### Comparing crystals that contain sulfur by volume per atom and density

In this example, the unnamed code and PBE+SOC were used to calculate the volume per atom and density for 7 crystals that contain sulfur, and the results are collected in the table below. Strictly speaking, the mean atomic mass is not a result of these calculations but a value that follows from the formula.

```json
[
  {"crystal": "CdS", "structure": "zinc blende", "volume per atom (Å³)": 26.02, "mean atomic mass (u)": 72.23, "density (g/cm³)": 4.610},
  {"crystal": "CdS", "structure": "wurtzite", "volume per atom (Å³)": 26.03, "mean atomic mass (u)": 72.23, "density (g/cm³)": 4.608},
  {"crystal": "TiS2", "structure": "Cm", "volume per atom (Å³)": 21.75, "mean atomic mass (u)": 37.33, "density (g/cm³)": 2.850},
  {"crystal": "BaS", "structure": "rock salt", "volume per atom (Å³)": 33.21, "mean atomic mass (u)": 84.70, "density (g/cm³)": 4.235},
  {"crystal": "PbS", "structure": "zinc blende", "volume per atom (Å³)": 36.72, "mean atomic mass (u)": 119.63, "density (g/cm³)": 5.410},
  {"crystal": "Ba2TeS", "structure": "R-3m", "volume per atom (Å³)": 38.23, "mean atomic mass (u)": 108.58, "density (g/cm³)": 4.716},
  {"crystal": "BaS", "structure": "zinc blende", "volume per atom (Å³)": 43.47, "mean atomic mass (u)": 84.70, "density (g/cm³)": 3.235}
]
```

Next, compare density and mean atomic mass. In this table, a higher density usually goes along with a higher mean atomic mass. Not every pair follows it. Compare CdS (zinc blende) and BaS (rock salt): the density of CdS (zinc blende) is 4.610 g/cm³, that of BaS (rock salt) is 4.235 g/cm³, but for the mean atomic mass we find 72.23 u for CdS (zinc blende) and 84.70 u for BaS (rock salt), so the mean atomic mass of CdS (zinc blende) is lower. Compare the volumes per atom: 33.21 Å³ for BaS (rock salt) and 26.02 Å³ for CdS (zinc blende). This explains why BaS (rock salt) is the less dense crystal even though its atoms are heavier, because density is mean atomic mass divided by volume per atom. Likewise, comparing CdS (wurtzite) and BaS (zinc blende) shows that the tendency does not always hold. The density is higher for CdS (wurtzite) (4.608 g/cm³) than for BaS (zinc blende) (3.235 g/cm³), but the mean atomic mass is lower for CdS (wurtzite) (72.23 u) than for BaS (zinc blende) (84.70 u). Since density is mean atomic mass divided by volume per atom, heavier atoms can be outweighed by a larger volume. That is what happens for BaS (zinc blende): its volume per atom is 43.47 Å³, against 26.03 Å³ for CdS (wurtzite), so it ends up less dense despite its heavier atoms. A quick scan shows that the density ranges from 2.850 g/cm³ for TiS2 up to 5.410 g/cm³ for PbS.